## Table of band gap and formation energy for crystals that contain lithium

The table lists 8 crystals that contain lithium. For each, it gives the band gap and formation energy. The values were calculated with LDA in VASP.

| crystal | band gap (eV) | formation energy (eV/atom) |
|---|---|---|
| LiFe3 (Cu3Au type) | 0.00 | 0.23 |
| KLiNb2O6 (R3) | 2.67 | -2.77 |
| LiGaAgPt (F-43m) | 0.00 | -0.45 |
| Li3AlGa2O6 (C2/m) | 4.78 | -2.59 |
| LiNO3 (R-3c) | 3.08 | -1.37 |
| Li3PS4 (I-42m) | 2.72 | -1.03 |
| Li2BiH5 (I4/m) | 0.00 | 0.08 |
| Li3Zn2SbO6 (C2/m) | 2.73 | -2.03 |

We saw a tendency in the table. Where the formation energy was higher, the band gap was mostly smaller. The tendency failed for LiNO3 and KLiNb2O6. LiNO3 had a higher formation energy (-1.37 eV/atom against -2.77 eV/atom). But its band gap of 3.08 eV was larger than the 2.67 eV of KLiNb2O6. The 4 crystals that contain oxygen had a mean formation energy of -2.19 eV/atom. The others averaged -0.29 eV/atom.